Listed are 8 crystals that contain vanadium with their formation energy, density and mean nearest-neighbour distance, as calculated with PBE in Quantum ESPRESSO. The mean atomic mass is not a calculated result but follows from the formula.

| crystal | structure | mean atomic mass (u) | formation energy (eV/atom) | density (g/cm³) | mean nearest-neighbour distance (Å) |
|---|---|---|---|---|---|
| VMnBi2 | P-3m1 | 130.96 | 0.2882 | 9.400 | 2.8588 |
| YVSi2 | Pmc2_1 | 49.00 | −0.4017 | 4.667 | 2.5366 |
| Ta5VC6 | Pmmm | 85.65 | −0.6196 | 13.055 | 2.1994 |
| HfVAlC | P-6m2 | 67.11 | −0.5564 | 7.704 | 2.3198 |
| VWN2 | P-3m1 | 65.70 | −0.6659 | 11.510 | 2.1097 |
| MgVPBr | P4/mmm | 46.53 | −0.3173 | 4.034 | 2.6297 |
| Nb5VN6 | P-6m2 | 49.96 | −1.1100 | 7.981 | 2.1828 |
| V3CrO6 | R3m | 30.08 | −1.9123 | 2.665 | 1.7488 |

Of the crystals listed, VMnBi2 has the largest mean nearest-neighbour distance (2.8588 Å) and V3CrO6 the smallest mean nearest-neighbour distance (1.7488 Å). Crystals with a higher formation energy mostly have a larger mean nearest-neighbour distance. An exception: the formation energy of VWN2 is higher than that of Nb5VN6 (−0.6659 eV/atom against −1.1100 eV/atom), whereas its mean nearest-neighbour distance is smaller (2.1097 Å against 2.1828 Å).